**Magnesium vacancies: outward shift of the neighbours, maximum shift of a host atom and defect formation energy**

We run MACE 0.3.16 with MACE-MPA-0+D3(BJ) on 7 magnesium vacancies and report their calculated outward shift of the neighbours, maximum shift of a host atom and defect formation energy in the table.

| crystal | crystal structure | defect | mean outward shift of neighbours (Å) | max. shift of a host atom (Å) | defect formation energy (eV) |
|---|---|---|---|---|---|
| MgGeN2 | R-3m | Mg vacancy, cell of 27 atoms | 0.1 | 0.10 | 3.68 |
| MgCl2 | CdI2 type | Mg vacancy, +1% biaxial strain in the (0001) plane, cell of 26 atoms | 0.1 | 0.13 | 7.12 |
| MgZnO2 | R-3m | Mg vacancy, cell of 27 atoms | 0.2 | 0.17 | 6.54 |
| Mg3Cd3SeS5 | P3m1 | Mg vacancy (next to 1 S and 3 Se), cell of 35 atoms | -0.1 | 0.19 | 4.72 |
| MgZn2O3 | Cm | Mg vacancy (site 2 of 2), cell of 35 atoms | 0.2 | 0.21 | 7.00 |
| MgCdTe2 | P3m1 | Mg vacancy, cell of 35 atoms | -0.2 | 0.28 | 2.45 |
| MgS | P6_3mc | Mg vacancy (site 2 of 4), cell of 47 atoms | 0.1 | 0.30 | 5.98 |

The table places the Mg vacancy in MgCl2 at the top in defect formation energy, with 7.12 eV, and the Mg vacancy in MgCdTe2 at the bottom, with 2.45 eV. Crystals with a higher defect formation energy mostly have a larger outward shift of the neighbours as well. An exception is the Mg vacancy in MgCl2, whose defect formation energy of 7.12 eV is higher than that of the Mg vacancy in MgZnO2 (6.54 eV), while its outward shift of the neighbours, 0.1 Å, is smaller than that of the Mg vacancy in MgZnO2, 0.2 Å.